For 12 point defects in crystals that contain titanium, the distance to the site's neighbours, change in volume per atom and density of states near the Fermi level were computed with PBEsol in the unnamed code. The table shows them.

```
crystal     crystal structure                                                             defect  mean distance to neighbours (Å)  change in volume (%)  DOS within 0.4 eV of the Fermi level (states/eV per atom)
Ti7C3N4                   R3m                                                           14.3% Zr                             2.25                 4.035                                                       0.31
Ti2AlN               P6_3/mmc                                         Bi-doped, cell of 32 atoms                             2.71                 3.999                                                       0.46
Ti2N                 I4_1/amd                                                              25% C                             2.07                 1.425                                                       0.50
TiTaSi4                  Amm2                                                           8.33% Ge                             2.61                 1.112                                                       0.43
ZrTi4N5                  R-3m                                                               5% B                             2.14                 0.831                                                       0.37
Ti3AlC                  Pm-3m                                         Sn-doped, cell of 35 atoms                             2.97                 0.534                                                       0.71
Ti2CN                    R-3m                                                            14.3% O                             2.19                −0.204                                                       0.32
Ti6Ni16Ge7              Fm-3m                                         Mn-doped, cell of 29 atoms                             2.91                −0.348                                                       0.73
Ti                        hcp                                                           3.12% Ga                             2.83                −0.633                                                       1.24
Ti2ZnPd                P4/mmm  Co-doped, −1% biaxial strain in the (001) plane, cell of 32 atoms                             2.85                −0.697                                                       1.05
Li5TiAs2N              P4/mmm                                          V-doped, cell of 36 atoms                             1.93                −1.044                                                       0.19
Ti3Au                   Pm-3n                                                             25% Ni                             2.75                −2.299                                                       1.14
```

On the whole, the density of states near the Fermi level is higher where the distance to the site's neighbours is larger. Ti7C3N4 with 14.3% Zr and Ti2N with 25% C go against this. The distance to the site's neighbours of Ti7C3N4 with 14.3% Zr is larger (2.25 Å against 2.07 Å), but its density of states near the Fermi level is lower (0.31 states/eV per atom against 0.50 states/eV per atom). Sn-doped Ti3AlC has the largest distance to the site's neighbours in the table (2.97 Å). The smallest distance to the site's neighbours belongs to V-doped Li5TiAs2N (1.93 Å).